# Electron affinity and surface energy computed for films that contain oxygen

Table 1 gives calculated values of electron affinity and surface energy for 16 films that contain oxygen. The calculations used LDA and were run in CP2K.

```
crystal        crystal structure    film  electron affinity (eV)  surface energy (J/m²)
CsKO(110)           half-Heusler   7.0 Å                     1.7                   0.32
Y2O3(11-20)                P-3m1   7.3 Å                     1.8                   1.77
LaSO(110)                   Cmce   8.1 Å                     1.8                   1.20
YPO4(110)               I4_1/amd  12.2 Å                     2.9                   1.21
CaSnO3(10-11)                R-3  13.6 Å                     3.0                   1.57
ZrO2(110)               I4_1/amd   5.7 Å                     3.1                   1.67
ZrTiO4(001)                 P2/c  10.3 Å                     4.1                   1.30
BSbO4(100)                   I-4  12.0 Å                     4.3                   1.19
Mn2As2O7(110)               C2/m  10.4 Å                     4.5                   0.62
NaNO2(010)                  Imm2   8.1 Å                     4.7                   0.54
TiSiO4(100)                 Cmmm   6.3 Å                     4.9                   0.86
TiSnO4(010)                 Cmmm   6.7 Å                     5.4                   0.82
SnO2(001)                  Fd-3m   4.5 Å                     5.5                   1.06
TiO2(110)                 rutile   6.5 Å                     5.5                   0.69
SnSiO4(100)               Pmn2_1   7.4 Å                     6.2                   1.99
GeO2(001)                 rutile   4.3 Å                     6.3                   2.73
```

Of the crystals listed, GeO2(001) has the highest surface energy, at 2.73 J/m². The lowest surface energy belongs to CsKO(110), at 0.32 J/m². The surface energy and the electron affinity do not appear to be related in any clear way in these data.